Computed volume per atom and density for crystals of three elements

Calculations with PET-MAD-S 1.6, carried out in UPET, provide the volume per atom and density of the 13 crystals of three elements listed below. The mean atomic mass is not a calculated result. It follows directly from the chemical formula.

| crystal | mean atomic mass (u) | volume per atom (Å³) | density (g/cm³) |
|---|---|---|---|
| In4AsP3 (Amm2) | 78.39 | 26.4 | 4.93 |
| AlGa2As3 (P-4m2) | 65.20 | 22.9 | 4.74 |
| ZnGeAs2 (P-4m2) | 71.96 | 22.6 | 5.28 |
| Si21Ge2Sn (Cmm2) | 35.57 | 22.1 | 2.67 |
| In2Ag2Si (Cm) | 94.69 | 19.9 | 7.91 |
| NbAlMo (P3m1) | 71.95 | 16.3 | 7.32 |
| Li2InPd (F-43m) | 58.78 | 16.0 | 6.09 |
| Hf3TiSi8 (C222) | 67.33 | 15.5 | 7.20 |
| ZrInN2 (P4/nmm) | 58.51 | 12.5 | 7.80 |
| K3W4O12 (Im-3m) | 54.98 | 12.4 | 7.34 |
| GaAgO2 (P6_3/mmc) | 52.40 | 12.0 | 7.26 |
| MgZn2O3 (P3m1) | 33.84 | 11.8 | 4.76 |
| Al3BN4 (Pm) | 18.47 | 9.2 | 3.32 |

The data indicate that volume per atom and mean atomic mass tend to increase together. A larger volume per atom is mostly accompanied by a higher mean atomic mass. The tendency is not followed by Si21Ge2Sn and Hf3TiSi8. Here Si21Ge2Sn has the larger volume per atom, 22.1 Å³ compared with 15.5 Å³, while its mean atomic mass of 35.57 u is lower than the value of 67.33 u for Hf3TiSi8. A mean volume per atom of 24.0 Å³ is obtained for the 3 crystals that contain arsenic, against 14.8 Å³ for all others. Of the crystals in the table, In4AsP3 has the largest volume per atom, at 26.4 Å³, and Al3BN4 has the smallest, at 9.2 Å³.